The values in this table are calculated distance to the site's neighbours and change in volume per atom for 8 point defects in crystals that contain oxygen, obtained with SevenNet-0 as implemented in SevenNet.

```
crystal    crystal structure                      defect  mean distance to neighbours (Å)  change in volume (%)
Sc2O3                   R-3c                      25% Sn                             2.34                  6.00
Zr3O                  P6_322   F-doped, cell of 24 atoms                             2.30                 −0.16
IrO2                P4_2/mnm  Na-doped, cell of 24 atoms                             2.18                  1.94
AlInCO                  P3m1  Sn-doped, cell of 36 atoms                             2.15                  0.13
Mg2ZnO3               I4/mmm   H-doped, cell of 30 atoms                             2.13                  0.22
ZrO2                P4_2/nmc                      25% Ta                             1.94                 −0.88
WO3                ReO3 type   N-doped, cell of 32 atoms                             1.91                  0.38
ScTaSi2O8              I-4m2                      25% Al                             1.76                  2.00
```

At 2.34 Å, the distance to the site's neighbours of Sc2O3 with 25% Sn is the largest in the table. The smallest is that of ScTaSi2O8 with 25% Al, at 1.76 Å. Within this table, the distance to the site's neighbours does not follow the change in volume per atom in any clear way.